Results for crystals of space group I-4m2 that contain arsenic: lattice parameter c, volume per atom and band gap

Using Quantum ESPRESSO with LDA, we computed lattice parameter c, volume per atom and band gap for 9 crystals of space group I-4m2 that contain arsenic. The values follow.

```
crystal     c (Å)  volume per atom (Å³)  band gap (eV)
Al2GaAsN2  14.543                 13.79            0.0
AlB2As3    15.550                 16.11            0.4
Al2InAs3   17.262                 23.92            1.0
AlIn2As2P  17.454                 24.70            0.6
B3AsP2     13.739                 11.99            1.0
AlIn2As3   17.641                 25.57            0.3
Ga3AsP2    16.371                 20.34            1.3
Al2BAs3    16.480                 19.19            0.6
In2BAs2P   17.326                 21.29            0.0
```

- Broadly, a crystal with a larger lattice parameter c also has a larger volume per atom.
- An exception: Al2BAs3 has the larger lattice parameter c (16.480 Å against 16.371 Å for Ga3AsP2) but a smaller volume per atom (19.19 Å³ against 20.34 Å³).
- Averaged over the 4 crystals that contain indium, the volume per atom is 23.87 Å³. For the rest it is 16.28 Å³.
- Of all entries, AlIn2As3 has the largest volume per atom, at 25.57 Å³, and B3AsP2 the smallest, at 11.99 Å³.